For 9 crystals that contain chlorine, the band gap and effective electron mass were calculated with PW91, using FLEUR. The table collects the results. The structures used here come from an earlier relaxation with PBEsol. The mean atomic mass is not a calculated result. It follows directly from the formula.

| crystal | band gap (eV) | mean atomic mass (u) | electron mass (mₑ) |
|---|---|---|---|
| Cs2CdHgCl6 (Fm-3m) | 0.494 | 79 | 0.19 |
| CuCl (wurtzite) | 0.707 | 49 | 0.23 |
| Bi2SeCl2O (P-4m2) | 0.873 | 97 | 0.29 |
| MgAg6Cl8 (Fm-3m) | 1.144 | 64 | 0.29 |
| BaSnNCl (R3m) | 1.533 | 76 | 0.36 |
| SrHCl (P6_3/mmc) | 3.652 | 41 | 0.62 |
| KTlCl2 (P-3m1) | 3.688 | 79 | 0.45 |
| CsCl (rock salt) | 5.068 | 84 | 0.41 |
| LiCl (rock salt) | 6.545 | 21 | 0.47 |

The largest band gap belongs to LiCl (6.545 eV), the smallest band gap to Cs2CdHgCl6 (0.494 eV). In general, the effective electron mass is larger where the band gap is larger, though not in every case. The tendency does not hold for CsCl and SrHCl. The band gap of CsCl is larger (5.068 eV against 3.652 eV), but its effective electron mass is smaller (0.41 mₑ against 0.62 mₑ).